Here we look at 6 crystals of space group I-4 that contain nitrogen. For each one, MACE-MPA-0 calculations in MACE gave the elastic constant C13, mean nearest-neighbour distance and elastic constant C44 shown in the table.

| crystal | C13 (GPa) | mean nearest-neighbour distance (Å) | C44 (GPa) |
|---|---|---|---|
| AlGa4N5 | 121.3 | 1.93 | 151.03 |
| Zn2GaPN4 | 129.7 | 1.80 | 139.56 |
| TiSi5N8 | 185.0 | 1.76 | 136.76 |
| Zn2AlPN4 | 130.2 | 1.80 | 134.95 |
| HfSi5N8 | 180.8 | 1.76 | 115.05 |
| Mg2SiSnN4 | 117.2 | 1.90 | 113.88 |

Compare the elastic constant C13 and mean nearest-neighbour distance columns: a higher elastic constant C13 tends to go with a smaller mean nearest-neighbour distance. One pair that goes against it is AlGa4N5 (elastic constant C13 121.3 GPa, mean nearest-neighbour distance 1.93 Å) and Mg2SiSnN4 (elastic constant C13 117.2 GPa, mean nearest-neighbour distance 1.90 Å). AlGa4N5 has the higher elastic constant C13, yet its mean nearest-neighbour distance is larger.